Calculations with rev-vdW-DF2 in VASP 6.6.1 gave the distance to the site's neighbours and change in volume per atom shown below for 10 point defects in crystals that contain sulfur.

```
crystal,crystal structure,defect,mean distance to neighbours (Å),change in volume (%)
SnSeS,P3m1,20% P,2.4956,-1.9
W2Se3S,P3m1,25% Fe,2.3954,-1.8
ZrPtTe2S2,Pm,"Se-doped, cell of 24 atoms",2.5677,-1.4
TiMoS4,P-6m2,"Fe-doped, cell of 24 atoms",2.3211,-1.0
Zr2TiVS8,P-3m1,"As-doped, cell of 36 atoms",2.5812,-0.5
WSeS,P3m1,8.33% As,2.5522,-0.4
Sc2Ge2S5,P-3m1,"Zr-doped, cell of 36 atoms",2.6168,0.0
W2TeSe2S,P3m1,8.33% Br,2.6818,0.2
CrGaS2Br2,Pmm2,16.7% Hg,2.7146,1.5
Pt2TeSeS2,P3m1,25% Ga,2.6886,4.8
```

Most crystals with a larger distance to the site's neighbours also show a larger change in volume per atom. One exception is SnSeS with 20% P against Fe-doped TiMoS4: SnSeS with 20% P has the larger distance to the site's neighbours (2.4956 Å against 2.3211 Å), yet its change in volume per atom is smaller (−1.9 % against −1.0 %).